Maximum atomic spin moment and work function in a set of films with (0001) faces

Using PBE in VASP, the maximum atomic spin moment and work function were calculated for 10 films with (0001) faces, and these values make up the table below.

```
crystal         crystal structure                     film  max. spin moment of an atom (μB)  work function (eV)
Tb(0001)                        –   9 Å, Tb at the surface                              5.85                 3.3
Fe2Ni2Ru(0001)                  –   8 Å, Ru at the surface                              2.76                 4.0
Fe2Ni(0001)                 P-3m1                    4.9 Å                              2.94                 4.1
Mn3Sn(0001)              P6_3/mmc                    6.5 Å                              3.36                 4.3
Ti9In2Sn(0001)                  –   7 Å, In at the surface                              0.75                 4.3
TiAg2(0001)                     –  14 Å, Ti at the surface                              0.56                 4.4
NiPdRh(0001)                    –  14 Å, Ni at the surface                              0.91                 4.6
GaRu3(0001)              P6_3/mmc                    8.7 Å                              0.33                 4.7
Co3W(0001)               P6_3/mmc                    4.1 Å                              0.79                 5.0
Ni(0001)                      hcp                   14.3 Å                              0.65                 5.1
```

The two ends of the range of work function are Ni(0001), with the largest work function of 5.1 eV, and Tb(0001), with the smallest work function of 3.3 eV. In most cases, the crystals with a larger maximum atomic spin moment are the ones whose work function is smaller, so the two properties tend to change in opposite directions. Not all crystals fit this pattern, as the case of Co3W(0001) and TiAg2(0001) shows: the maximum atomic spin moment of Co3W(0001) is larger (0.79 μB against 0.56 μB), while its work function is larger (5.0 eV against 4.4 eV).